**Overview of minimum direct gaps in crystals that contain fluorine**

The following 8 crystals that contain fluorine were calculated with optB86b-vdW in VASP. The table gives their minimum direct gaps. All structures had previously been relaxed with PBEsol. No calculation is needed for the mean atomic mass, which is fixed by the formula.

```
crystal      structure  minimum direct gap (eV)  mean atomic mass (u)
CsHClF            Ima2                     5.17                 47.09
Na3InF6          Fm-3m                     4.95                 29.78
Ba2TiOF6            Cc                     3.90                 45.25
Ba2SiGeF12        C2/m                     6.16                 37.71
Ba2GePbF12        C2/m                     3.40                 48.90
Ba2GeSnF12        C2/m                     5.36                 43.37
KHF2            I4/mcm                     7.27                 19.53
Cd3Br2Cl2F2       Fmmm                     2.21                 67.33
```

The mean atomic mass mostly decreases as the minimum direct gap increases, with some exceptions. The tendency does not hold for Ba2GeSnF12 and Na3InF6. Although Ba2GeSnF12 has a larger minimum direct gap (5.36 eV against 4.95 eV), its mean atomic mass is higher (43.37 u against 29.78 u). The minimum direct gap ranges from 2.21 eV for Cd3Br2Cl2F2 to 7.27 eV for KHF2.